Below you will find densities of states near the Fermi level of 9 crystals that contain tantalum. The numbers come from LDA calculations run in SIESTA. We did not relax the structures in this step. That had already been done with PBE. Keep in mind that the mean atomic mass is taken from the formula rather than calculated.

```
crystal            mean atomic mass (u)  DOS within 0.2 eV of the Fermi level (states/eV per atom)
ScTaGe2S6 (Fm-3m)                  56.4                                                        0.4
TiTaNbC3 (I4mm)                    59.6                                                        0.3
TaVN2 (P3m1)                       65.0                                                        0.5
TaCrAlC (P6_3mc)                   68.0                                                        0.6
TaAl2Ni (I-4m2)                    73.4                                                        0.8
Ta2NbCN2 (Amm2)                    82.5                                                        0.2
HfTaWC3 (Imm2)                     96.6                                                        0.3
TaPd5 (F-43m)                     118.8                                                        0.5
TaW3 (R-3m)                       183.1                                                        0.4
```

The highest density of states near the Fermi level in the table belongs to TaAl2Ni, at 0.8 states/eV per atom, and the lowest to Ta2NbCN2, at 0.2 states/eV per atom. Knowing the mean atomic mass of a crystal here tells you little about its density of states near the Fermi level. Averaged over the 4 crystals that contain carbon, the density of states near the Fermi level is 0.3 states/eV per atom. The others average 0.5 states/eV per atom.